## Data on crystals of space group Pm: minimum optical phonon frequency and maximum zone-centre phonon frequency without LO shift

This table collects calculated minimum optical phonon frequency and maximum zone-centre phonon frequency without LO shift for 13 crystals of space group Pm, obtained with MACE-MPA-0+D3(BJ) as implemented in MACE 0.3.16. The mean atomic mass is not a result of the calculations but follows directly from the formula.

```
crystal     mean atomic mass (u)  min. optical phonon at Γ (cm⁻¹)  max. phonon at Γ, no LO shift (cm⁻¹)
Si2Ge3SnN8                 36.06                            87.75                                   940
Hf3Si3N8                   52.27                            53.99                                   865
Y6ZnSiN8                   46.18                          -166.34                                   777
Zn5Ge3O8                   42.05                            30.18                                   628
MgZn2Sn3O6                 50.60                            54.17                                   524
ZnCd2SnO4                  59.11                            44.11                                   505
Al2Ga2Sb3P                 73.71                            52.34                                   408
ZrHfTi2S8                  51.83                            76.15                                   345
GeSn3Se3S5                 68.83                            26.53                                   319
W2Mo2TeSe7                103.33                            59.18                                   312
In3SbAs2                  102.68                            30.32                                   217
GaIn3Sb4                  112.65                            32.16                                   203
BiSbTe2Se                 132.98                            40.31                                   175
```

Crystals with a higher maximum zone-centre phonon frequency without LO shift mostly have a lower mean atomic mass. For Hf3Si3N8 and Zn5Ge3O8, the tendency is reversed. Although Hf3Si3N8 has the higher maximum zone-centre phonon frequency without LO shift (865 cm⁻¹ against 628 cm⁻¹), its mean atomic mass of 52.27 u is higher than that of Zn5Ge3O8, 42.05 u.

A further exception is found for ZnCd2SnO4 and ZrHfTi2S8: ZnCd2SnO4 has the higher maximum zone-centre phonon frequency without LO shift (505 cm⁻¹ against 345 cm⁻¹), yet its mean atomic mass is higher, at 59.11 u compared with 51.83 u for ZrHfTi2S8. At 940 cm⁻¹, the maximum zone-centre phonon frequency without LO shift of Si2Ge3SnN8 is the highest in the table, while BiSbTe2Se has the lowest, 175 cm⁻¹. The 3 crystals that contain silicon have a mean maximum zone-centre phonon frequency without LO shift of 861 cm⁻¹, while the others average 364 cm⁻¹.

Where a frequency below is negative, it denotes an imaginary mode, which indicates that the structure is unstable as given.